The table below lists the Young's modulus, elastic constant C13, maximum zone-centre phonon frequency without LO shift and volume per atom of 10 crystals that contain titanium, as calculated with rigid-ion Morse in LAMMPS.

\begin{tabular}{lrrrrr}
\hline
crystal & structure & Young's modulus (GPa) & C13 (GPa) & max. phonon at Γ, no LO shift (cm⁻¹) & volume per atom (Å³) \\
\hline
BaCaTiO4 & I4mm & 116.94 & 71.82 & 689 & 14.0 \\
Ba3Ti2SnO9 & P4/mmm & 228.80 & 119.23 & 705 & 13.2 \\
Sr2CaTi2O7 & I4mm & 180.41 & 104.03 & 709 & 12.7 \\
Ba3Ti2SnO9 & P-3m1 & 223.70 & 80.86 & 757 & 13.2 \\
SrCaTi2O6 & P4/mmm & 250.17 & 123.74 & 798 & 11.7 \\
Sr3Ti2SnO9 & P-3m1 & 236.36 & 89.59 & 836 & 12.5 \\
TiO2 & P4\_2/mnm & 330.97 & 144.84 & 882 & 10.5 \\
TiSi2SnO8 & I-4m2 & 226.30 & 144.46 & 1025 & 10.5 \\
TiSiO4 & I-4 & 93.33 & 96.61 & 1057 & 20.0 \\
Ca3ZrTi2O9 & P4/mmm & 261.02 & 97.08 & 1118 & 12.4 \\
\hline
\end{tabular}

Of the crystals listed, TiO2 has the highest Young's modulus (330.97 GPa), while TiSiO4 has the lowest Young's modulus (93.33 GPa). Crystals with a larger volume per atom are generally found to have a lower Young's modulus, although the trend is not followed in every case. An exception to this is found in Ca3ZrTi2O9 and TiSi2SnO8. The volume per atom of Ca3ZrTi2O9 is larger (12.4 Å³ against 10.5 Å³), yet its Young's modulus is higher, at 261.02 GPa compared with 226.30 GPa. These calculations say nothing about whether each crystal can be made. Some of the crystals considered exist only on paper.